Maximum atomic spin moment and mean nearest-neighbour distance of films that contain cobalt

For 8 films that contain cobalt, the maximum atomic spin moment and mean nearest-neighbour distance below were calculated with PBE using Quantum ESPRESSO.

| crystal | crystal structure | film | max. spin moment of an atom (μB) | mean nearest-neighbour distance (Å) |
|---|---|---|---|---|
| FeCoB2(010) | Pmc2_1 | 11.8 Å | 2.26 | 1.9282 |
| CoMoSi(110) | half-Heusler | 5.9 Å | 0.00 | 2.3270 |
| FeCoNi(100) | I4mm | 6.2 Å | 2.89 | 2.4054 |
| FeCo2Ni2Mo(001) | – | 12 Å, Mo at the surface | 2.78 | 2.4481 |
| SrCo2As2(101) | I4/mmm | 3.8 Å | 0.90 | 2.4505 |
| CoTe2(001) | Pnnm | 5.9 Å | 0.75 | 2.4558 |
| CoRh(11-20) | WC type | 8.0 Å | 2.14 | 2.4865 |
| CoCu3Ag(010) | Imm2 | 7.3 Å | 1.91 | 2.5371 |

FeCoNi(100) has the largest maximum atomic spin moment in the table (2.89 μB), CoMoSi(110) the smallest maximum atomic spin moment (0.00 μB). Knowing the maximum atomic spin moment says little here about the mean nearest-neighbour distance.